Using MACE-MPA-0 in MACE 0.3.16, we calculated the volume per atom and elastic constant C12 of 12 crystals of space group P3m1, and the results are listed below.

```
crystal       volume per atom (Å³)  C12 (GPa)
Al3SbAsP                     24.21         49
Zn3SiS                       19.75         53
AlB2AsP2                     15.15         56
Cu4SeS3                      18.76         61
Si7PbC8                      11.55        120
In4Ni3Cu3Ag2                 15.91        127
Fe2NiMo2Si4                  13.92        136
CeLuO3                       14.13        141
LuY2ScO6                     12.96        145
TiNbWC3                      10.61        194
ZrTiWN3                      10.74        212
InBN2                        10.62        314
```

The highest elastic constant C12 in the table belongs to InBN2 (314 GPa). The lowest elastic constant C12 belongs to Al3SbAsP (49 GPa). On the whole, elastic constant C12 and volume per atom pull in opposite directions here: where the elastic constant C12 is higher, the volume per atom is usually smaller. Counterexample: CeLuO3, elastic constant C12 141 GPa, volume per atom 14.13 Å³, against Si7PbC8, elastic constant C12 120 GPa, volume per atom 11.55 Å³. The elastic constant C12 is higher for CeLuO3, the volume per atom larger.